Computed values of the Poisson's ratio and shear modulus are given for 15 crystals that contain tantalum. We used PBEsol within the unnamed code.

\begin{tabular}{lrr}
\hline
crystal & Poisson's ratio & shear modulus (GPa) \\
\hline
ZrTaV4 (F-43m) & 0.4553 & 17 \\
TaNb2Ru3 (P4/mmm) & 0.3784 & 67 \\
Ta6V7 (R-3m) & 0.3753 & 57 \\
TaNb2 (cubic Laves) & 0.3542 & 63 \\
TaAgPt3 (Cm) & 0.3307 & 94 \\
TaPt6Mo (P-6m2) & 0.3294 & 113 \\
TaNbSi2C4 (P3m1) & 0.3289 & 81 \\
ZrTaNb2N4 (P4mm) & 0.3157 & 134 \\
Ta2SiGe (Cmmm) & 0.3047 & 82 \\
Ta3NbSi2 (Fmm2) & 0.2796 & 115 \\
HfTa2CN2 (P3m1) & 0.2706 & 174 \\
TaNbCN (P-6m2) & 0.2516 & 191 \\
Ta2GaC (R3m) & 0.2500 & 128 \\
Ta4NbP5 (P-6m2) & 0.2460 & 130 \\
HfTa3Si2 (Fmm2) & 0.2388 & 130 \\
\hline
\end{tabular}

In most cases, the crystals with a higher Poisson's ratio have a lower shear modulus. ZrTaNb2N4 and Ta2GaC run against this trend. ZrTaNb2N4 has the higher Poisson's ratio (0.3157 against 0.2500). Yet its shear modulus is higher (134 GPa against 128 GPa). The trend likewise fails for TaNbCN and HfTa3Si2. With 0.2516 against 0.2388, TaNbCN has the higher Poisson's ratio. The shear modulus of TaNbCN (191 GPa) is still higher than that of HfTa3Si2 (130 GPa). At 0.4553, ZrTaV4 shows the highest Poisson's ratio of the set. HfTa3Si2 shows the lowest, with 0.2388.